### Point defects in crystals that contain niobium, defect formation energy and density of states near the Fermi level

This page lists the defect formation energy and density of states near the Fermi level of 14 point defects in crystals that contain niobium. I calculated all values with r2SCAN in GPAW 26.7.0.

```
crystal	crystal structure	defect	defect formation energy (eV)	DOS within 0.4 eV of the Fermi level (states/eV per atom)
NbSi2	P6_222	Si-on-Nb antisite, cell of 27 atoms	5.6	0.30
Ti2NbCN2	Amm2	Ti vacancy (site 1 of 4), cell of 23 atoms	4.1	0.32
TaNbW2	Pmmm	Ta vacancy, cell of 31 atoms	3.7	0.70
NbS	NiAs type	C interstitial, cell of 37 atoms	2.6	0.55
HfTaNbC3	P3m1	H interstitial, cell of 25 atoms	1.6	0.25
NbAl6W	C2/m	Al vacancy (next to 8 Al, 3 Nb and 1 W), cell of 23 atoms	1.4	0.20
Ta2NbC3	P-3m1	C vacancy (next to 6 Ta), cell of 23 atoms	0.9	0.35
TiTaNb2C4	P2/m	Nb-on-Ti antisite, cell of 32 atoms	0.8	0.33
ZrNb3C2N2	P3m1	H interstitial, cell of 33 atoms	0.8	0.34
Nb3Ga	Pm-3n	Ga-on-Nb antisite, cell of 32 atoms	0.6	0.96
HfNb3Al2C2	P3m1	Nb-on-Hf antisite, cell of 32 atoms	0.3	0.34
Nb2W2Mo	I4/mmm	W-on-Mo antisite, cell of 25 atoms	0.2	0.51
Ta5NbN6	Pmm2	Nb-on-Ta antisite (site 1 of 3), cell of 24 atoms	-0.1	0.06
TiTaNbC3	I4mm	Ti-on-Nb antisite, cell of 30 atoms	-0.8	0.31
```

Knowing the density of states near the Fermi level of a crystal here tells you little about its defect formation energy. Defect formation energy ranges from −0.8 eV for the Ti-on-Nb antisite in TiTaNbC3 up to 5.6 eV for the Si-on-Nb antisite in NbSi2.

The defects are neutral, and their energies are for atoms exchanged with the pure elements.